## Notes on films that contain titanium: density of states near the Fermi level and work function

The table below covers 9 films that contain titanium. Its columns give the density of states near the Fermi level and work function. None of these values was measured. They come from rSCAN calculations in GPAW 26.7.0. Before these calculations, the structures had been relaxed with PBE.

| crystal | crystal structure | film | DOS within 0.2 eV of the Fermi level (states/eV per atom) | work function (eV) |
|---|---|---|---|---|
| Ti2Ta(11-20) | – | 9 Å, Ta at the surface | 1.5 | 3.846 |
| Ti3Al2Ga(001) | – | 14 Å, Al at the surface | 1.0 | 4.539 |
| HfTiNi2Si4(100) | – | 8 Å, Hf at the surface | 0.4 | 4.199 |
| Ti3AlGaSn(001) | – | 14 Å, Sn at the surface | 0.8 | 4.376 |
| TiVGe4(110) | F222 | 4.3 Å | 0.4 | 4.618 |
| TiPdSi2(100) | Pmn2_1 | 7.8 Å | 0.5 | 4.701 |
| TiNiSi2(100) | – | 8 Å, Ti at the surface | 0.4 | 4.432 |
| TiBeB(11-20) | P-6m2 | 9.8 Å | 0.5 | 4.410 |
| TiTaSi4(010) | P2_1/m | 3.6 Å | 0.5 | 4.526 |

Sort the crystals by the density of states near the Fermi level, and the work function shows no clear pattern. The work function spans a range from 3.846 eV for Ti2Ta(11-20) to 4.701 eV for TiPdSi2(100).